This table gives the volume per atom and formation energy of 8 crystals of four elements. The figures were calculated, using PET-OMAD-S within UPET. Bear in mind that the mean atomic mass is a property of the formula alone and not an output of the calculations.

```
crystal      structure  volume per atom (Å³)  mean atomic mass (u)  formation energy (eV/atom)
Sc3AlGa2N6        C2/m                  10.1                 32.11                     -1.2971
Ti3Ta3Al2C4       P3m1                  12.7                 65.70                     -0.7711
Hf3VAlSi3           Pm                  16.3                 87.21                     -0.6423
HfTiSiGe          Pmmm                  16.4                 81.77                     -0.5293
BeCd3TeSe3        P3m1                  26.6                 88.84                     -0.5051
AlGaIn2P4           Pm                  22.7                 56.28                     -0.3309
Mg4Ag4Sb3As      P-43m                  21.9                 80.74                     -0.2353
SnGeSiC           P3m1                  18.3                 57.86                      0.3584
```

Of the crystals listed, BeCd3TeSe3 has the largest volume per atom (26.6 Å³) and Sc3AlGa2N6 the smallest (10.1 Å³). The volume per atom and the formation energy tend to rise together: a larger volume per atom mostly goes with a higher formation energy. One case running against this is BeCd3TeSe3, whose volume per atom (26.6 Å³) exceeds that of SnGeSiC (18.3 Å³) while its formation energy (-0.5051 eV/atom) is lower than that of SnGeSiC (0.3584 eV/atom). If we separate out the 4 crystals that contain aluminium, their mean volume per atom comes to 15.4 Å³, compared with 20.8 Å³ for the rest.